### Crystals that contain phosphorus compared by band gaps

For 9 crystals that contain phosphorus, the band gaps shown below come from calculations with HSEsol, run in the unnamed plane-wave code. Before these calculations, the crystal structures had been relaxed with PBE. No calculation was needed for the mean atomic mass, which the formula determines.

| crystal | structure | mean atomic mass (u) | band gap (eV) |
|---|---|---|---|
| ScPO4 | I-4 | 23.32 | 6.805 |
| AlP | wurtzite | 28.98 | 2.595 |
| InBPN | P3m1 | 42.65 | 0.524 |
| Al6As5P | P31m | 47.29 | 2.368 |
| Al2SbP | R3m | 51.67 | 0.966 |
| LaY4P5 | R-3m | 64.94 | 0.000 |
| Cd4Cu4AsP3 | P-43m | 72.64 | 0.000 |
| Ga2SbP | F-43m | 73.05 | 0.000 |
| LuTaP2Cl2 | R-3m | 81.46 | 0.000 |

By and large, the higher the mean atomic mass, the smaller the band gap. Not every pair fits. With a mean atomic mass of 47.29 u, Al6As5P is ahead of InBPN at 42.65 u, but its band gap of 2.368 eV is larger than the 0.524 eV of InBPN.